The following table gathers calculated density of states near the Fermi level and substitution energy for 8 arsenic-doped crystals. The calculations were performed in GPAW at the r2SCAN level.

| crystal | crystal structure | defect | DOS within 0.4 eV of the Fermi level (states/eV per atom) | substitution energy (eV) |
|---|---|---|---|---|
| Si7C | R3 | As-doped, cell of 32 atoms | 0.167 | -0.9 |
| AlRu | CsCl type | As-doped, cell of 32 atoms | 0.642 | 0.6 |
| Ti2CN | I4_1/amd | As-doped, cell of 32 atoms | 0.304 | 5.2 |
| Li3Zn | Fm-3m | As-doped, cell of 32 atoms | 0.359 | -2.4 |
| Si7Ge | R3 | As-doped, cell of 32 atoms | 0.152 | 0.1 |
| RuSi | CsCl type | As-doped, cell of 32 atoms | 0.179 | 1.7 |
| PdSi | P2_13 | As-doped, cell of 32 atoms | 0.351 | 0.3 |
| Ti4Co7Ge6 | Im-3m | As-doped, cell of 34 atoms | 0.786 | -0.1 |

No evident connection between the substitution energy and the density of states near the Fermi level emerges from these values.